We ran BLYP calculations in VASP 6.6.1 on 7 films with (11-20) faces and collected their minimum direct gap and electron affinity in the table below. Before these calculations, all structures had been relaxed with PBEsol.

| crystal | crystal structure | film | minimum direct gap (eV) | electron affinity (eV) |
|---|---|---|---|---|
| GaInTe2(11-20) | R-3m | 4.2 Å | 0.493 | 4.45 |
| AlAuTe2(11-20) | P3m1 | 8.8 Å | 1.160 | 3.83 |
| GeTe(11-20) | R3m | 6.2 Å | 0.670 | 3.98 |
| In2AsP(11-20) | P3m1 | 8.4 Å | 1.257 | 3.73 |
| ZnSnSbAs(11-20) | R3m | 10.6 Å | 0.408 | 4.18 |
| YAlN2(11-20) | R-3m | 9.6 Å | 1.516 | 1.56 |
| GeS(11-20) | R3m | 16.9 Å | 0.780 | 3.67 |

No crystal in the table has a minimum direct gap above that of YAlN2(11-20) (1.516 eV) or below that of ZnSnSbAs(11-20) (0.408 eV). Crystals with a larger electron affinity tend to have a smaller minimum direct gap, though this is a tendency and not a strict rule. For GaInTe2(11-20) and ZnSnSbAs(11-20) the rule breaks down. The electron affinity is 4.45 eV for GaInTe2(11-20) and 4.18 eV for ZnSnSbAs(11-20), while the minimum direct gap is 0.493 eV for GaInTe2(11-20) and 0.408 eV for ZnSnSbAs(11-20), so the minimum direct gap of GaInTe2(11-20) is larger.